For 7 crystals of space group P3m1 that contain hydrogen, the table gives the lattice parameter c, mean nearest-neighbour distance and band gap as LDA calculations in VASP 6.6.1 yield them.

| crystal | c (Å) | mean nearest-neighbour distance (Å) | band gap (eV) |
|---|---|---|---|
| BaAlGeH | 5.031 | 2.14 | 0.649 |
| SrGaSnH | 4.945 | 2.15 | 0.450 |
| SrGaGeH | 4.789 | 2.09 | 0.318 |
| SrGaSiH | 4.771 | 2.08 | 0.205 |
| SrAlGeH | 4.766 | 2.11 | 0.447 |
| AlGePbH | 4.730 | 2.10 | 0.000 |
| SrAlSiH | 4.726 | 2.10 | 0.352 |

At the top of the range in band gap stands BaAlGeH with 0.649 eV. At the bottom stands AlGePbH with 0.000 eV. The band gap and the mean nearest-neighbour distance mostly rise together in this table. Compare SrGaGeH with AlGePbH: the band gap of SrGaGeH, 0.318 eV, exceeds that of AlGePbH, 0.000 eV, yet the mean nearest-neighbour distance of SrGaGeH, 2.09 Å, is smaller than the 2.10 Å of AlGePbH. Replacing one element by the next in its group raises the band gap each time: SrGaSiH 0.205 eV, SrGaGeH 0.318 eV, SrGaSnH 0.450 eV.